# Calculated band gap and effective electron mass of crystals that contain fluorine

The following table covers 6 crystals that contain fluorine. Their band gap and effective electron mass are not measured values but results of PBE calculations that I carried out with GPAW 26.7.0 with local orbitals. The structures used here had previously been relaxed with PBEsol. The mean atomic mass follows directly from the formula and does not depend on the calculations.

| crystal | structure | band gap (eV) | mean atomic mass (u) | electron mass (mₑ) |
|---|---|---|---|---|
| AgSbF4 | Cmmm | 1.27 | 50.94 | 0.9 |
| Ge3SnF8 | C2 | 3.66 | 40.72 | 0.9 |
| AgBiF4 | Cmmm | 1.36 | 65.47 | 0.9 |
| GeSnF4 | C222_1 | 3.53 | 44.56 | 0.9 |
| GeSn3F8 | C2 | 3.28 | 48.40 | 0.7 |
| CaZnCd2F8 | Immm | 3.47 | 40.19 | 0.5 |

- Of the crystals in the table, Ge3SnF8 has the largest band gap (3.66 eV) and AgSbF4 the smallest (1.27 eV).
- As a tendency, the mean atomic mass and the band gap run in opposite directions: the crystals whose mean atomic mass is higher mostly have a band gap that is smaller.
- Ge3SnF8 does not fit this tendency: its mean atomic mass is higher than that of CaZnCd2F8 (40.72 u against 40.19 u), yet its band gap is larger (3.66 eV against 3.47 eV).